The table below lists the change in volume per atom and distance to the site's neighbours of 10 point defects in crystals that contain germanium, all calculated with r2SCAN in VASP.

| crystal | crystal structure | defect | change in volume (%) | mean distance to neighbours (Å) |
|---|---|---|---|---|
| SiGeO4 | Cmmm | 25% N, +1% biaxial strain in the (001) plane | 2.23 | 1.874 |
| Si8GeC7 | Pm | 14.3% B | 2.50 | 2.004 |
| Si5Ge | Cmc2_1 | 16.7% P | -0.82 | 2.327 |
| SiGe | P-6m2 | 4.17% P | -0.53 | 2.370 |
| SiGe5 | P3m1 | 2.5% Ga | -0.07 | 2.421 |
| CdGeAs2 | I-42d | 25% Ga | -0.73 | 2.496 |
| Si4Ge3Sn3 | R3m | 8.33% P | -0.11 | 2.520 |
| Ge | P6_3/mmc | 3.12% In | 1.46 | 2.559 |
| TiNbGe2 | Cmmm | 25% Ta | 0.56 | 2.629 |
| Ge3Sn | P-6m2 | 25% Bi | 2.84 | 2.849 |

Of all the crystals in the table, Ge3Sn with 25% Bi shows the largest distance to the site's neighbours (2.849 Å) and SiGeO4 with 25% N the smallest (1.874 Å). The distance to the site's neighbours and the change in volume per atom show no clear relation to each other in this table. For the 6 crystals that contain silicon, the mean distance to the site's neighbours comes to 2.253 Å, and for the others to 2.633 Å.